**Band gap, formation energy and degree of spin polarisation near the Fermi level across crystals of space group R-3**

Calculated band gap, formation energy and degree of spin polarisation near the Fermi level for 7 crystals of space group R-3 follow. Method: PBEsol, program: VASP 6.6.1.

| crystal | band gap (eV) | formation energy (eV/atom) | degree of spin polarisation (%) |
|---|---|---|---|
| Cr2Se3 | 0.0 | −0.4938 | 90.87 |
| AlIn2RuO6 | 0.0 | −1.7020 | 95.04 |
| Co6Ir | 0.0 | 0.0416 | 30.13 |
| VPbB2O6 | 0.0 | −2.2069 | 100.00 |
| MnMoB2O6 | 0.0 | −2.0184 | 99.99 |
| TiAlO3 | 0.0 | −3.0181 | 97.29 |
| TiFeBi2O6 | 0.0 | −1.7551 | 99.72 |

- The highest formation energy in the table belongs to Co6Ir (0.0416 eV/atom), the lowest to TiAlO3 (−3.0181 eV/atom).
- Degree of spin polarisation near the Fermi level and formation energy tend to move in opposite directions: where degree of spin polarisation near the Fermi level is higher, formation energy is usually lower.
- The tendency does not hold for MnMoB2O6 and TiAlO3. Despite a higher degree of spin polarisation near the Fermi level (99.99 % against 97.29 %), MnMoB2O6 has a higher formation energy, −2.0184 eV/atom against −3.0181 eV/atom.

These calculations do not show whether every one of these crystals can be made. Some exist only on paper.